Calculated with PET-MAD-S 1.6+D3(BJ) in UPET, the bulk modulus and elastic constant C44 of 13 crystals of space group I-4m2 are collected in the table below.

| crystal | bulk modulus (GPa) | C44 (GPa) |
|---|---|---|
| Mg3Te2S | 42.61 | 22.1 |
| Al2InBi3 | 43.93 | 30.1 |
| Ga3In2Sb5 | 46.86 | 32.1 |
| AlGa2Sb3 | 51.69 | 35.9 |
| Zn3Te2Se | 52.92 | 36.2 |
| MgScS2I | 53.57 | 16.5 |
| Hg7Se2S5 | 54.49 | 18.2 |
| In5SbAs4 | 54.55 | 32.5 |
| Zn3Te2S | 56.55 | 37.9 |
| Ga3In2SbAs4 | 58.54 | 38.3 |
| Al2InAs3 | 65.65 | 45.8 |
| AlGa2As3 | 67.36 | 52.8 |
| LuYV2O8 | 136.42 | 48.8 |

At the top of the elastic constant C44 range sits AlGa2As3 with 52.8 GPa. At the bottom is MgScS2I with 16.5 GPa. By and large, elastic constant C44 increases along with bulk modulus across these crystals. Against the tendency, MgScS2I shows a higher bulk modulus than Al2InBi3 (53.57 GPa vs. 43.93 GPa), while its elastic constant C44 is lower (16.5 GPa vs. 30.1 GPa). For MgScS2I and In5SbAs4, bulk modulus is almost identical at 53.57 GPa and 54.55 GPa, whereas elastic constant C44 differs clearly, at 16.5 GPa and 32.5 GPa.